## Listing of mean nearest-neighbour distance and density for crystals of four elements

The table lists mean nearest-neighbour distance and density for 10 crystals of four elements, calculated with PET-OMat-S in UPET 0.3.1. Mean atomic masses come from the chemical formulas, not from the calculations.

\begin{tabular}{lrrrr}
\hline
crystal & structure & mean nearest-neighbour distance (Å) & mean atomic mass (u) & density (g/cm³) \\
\hline
Sn2Pb2TeS3 & Pmmm & 2.99 & 109 & 6.4 \\
HfTa2CrW2 & C2/m & 2.72 & 160 & 15.4 \\
ZnInAsTe & R3m & 2.58 & 96 & 5.4 \\
TaCoNiSi & P4mm & 2.46 & 82 & 10.6 \\
NbAlCd2S6 & R3 & 2.42 & 54 & 4.1 \\
Co3NiRuSi10 & Cm & 2.31 & 41 & 5.1 \\
BeGeAsP & R3m & 2.26 & 47 & 4.1 \\
CaWPb2O6 & Fm-3m & 2.18 & 73 & 8.2 \\
Ba2MnCoO5 & P4/mmm & 2.11 & 52 & 6.0 \\
HfTiSi2O8 & P1 & 1.72 & 34 & 2.9 \\
\hline
\end{tabular}

At the top in mean nearest-neighbour distance stands Sn2Pb2TeS3 with 2.99 Å, at the bottom HfTiSi2O8 with 1.72 Å. As a rule, where the mean nearest-neighbour distance is larger, the mean atomic mass is higher too. Compare Co3NiRuSi10 with CaWPb2O6: the mean nearest-neighbour distance of Co3NiRuSi10 is larger at 2.31 Å (against 2.18 Å), but its mean atomic mass of 41 u is lower than the 73 u of CaWPb2O6.